We have now calculated the density and volume per atom for 8 crystals that contain nickel, using r2SCAN in the unnamed plane-wave code, and the results are collected in the table. Unlike the other columns, the mean atomic mass comes straight from the formula rather than from the calculations.

\begin{tabular}{lrrrr}
\hline
crystal & structure & mean atomic mass (u) & density (g/cm³) & volume per atom (Å³) \\
\hline
NiO2 & Fd-3m & 30 & 5.0 & 10.0 \\
NiSi & CsCl type & 43 & 6.6 & 11.0 \\
AlNi2 & P-3m1 & 48 & 7.1 & 11.2 \\
CeNi & rock salt & 99 & 7.8 & 21.3 \\
Ni3Si & Fm-3m & 51 & 8.1 & 10.5 \\
NiGe & CsCl type & 66 & 8.6 & 12.6 \\
NiSb & CsCl type & 90 & 8.9 & 16.9 \\
Ni3Bi & Cu3Au type & 96 & 11.8 & 13.6 \\
\hline
\end{tabular}

Ni3Bi comes out on top for density with 11.8 g/cm³, while NiO2 sits at the bottom with 5.0 g/cm³. As a rough rule here, the higher the mean atomic mass, the higher the density. A case that breaks the pattern is CeNi next to NiGe. Its mean atomic mass is higher, 99 u compared with 66 u, and still its density is lower, 7.8 g/cm³ compared with 8.6 g/cm³. Although the atoms of CeNi are heavier than those of NiGe, CeNi is less dense. Each atom in CeNi occupies 21.3 Å³, compared with 12.6 Å³ in NiGe, and that larger volume accounts for the difference.